**Calculated densities of states near the Fermi level for crystals that contain tungsten**

For 9 crystals that contain tungsten, I calculated the densities of states near the Fermi level with LDA in SIESTA, and the results are in the table below. For the geometries, I used structures relaxed with r2SCAN. Unlike the other columns, the mean atomic mass is simply worked out from the formula.

| crystal | structure | mean atomic mass (u) | DOS within 0.2 eV of the Fermi level (states/eV per atom) |
|---|---|---|---|
| W2N | P-31m | 127 | 0.542 |
| Ta3W3C2N | P3 | 126 | 0.404 |
| IrW | Pmma | 188 | 0.626 |
| TiTaAl5W | P4/mmm | 68 | 0.553 |
| CoPt2W2Si4 | P3m1 | 103 | 0.499 |
| TiTaAlW | P4mm | 110 | 0.578 |
| Ta3W2 | Fmmm | 182 | 0.841 |
| CoW7 | C2/m | 168 | 0.828 |
| Ti3Ir2W3 | Pmm2 | 135 | 0.635 |

On the whole, the mean atomic mass rises with the density of states near the Fermi level in this table. TiTaAl5W and Ta3W3C2N go the other way. The density of states near the Fermi level is 0.553 states/eV per atom for TiTaAl5W and 0.404 states/eV per atom for Ta3W3C2N, so higher for TiTaAl5W, but the mean atomic mass of TiTaAl5W is lower, 68 u against 126 u. Likewise, TiTaAlW has a higher density of states near the Fermi level than W2N, 0.578 states/eV per atom against 0.542 states/eV per atom, but a lower mean atomic mass, 110 u against 127 u. IrW and Ti3Ir2W3 have nearly the same density of states near the Fermi level (0.626 states/eV per atom and 0.635 states/eV per atom), but clearly different values of the mean atomic mass: 188 u against 135 u.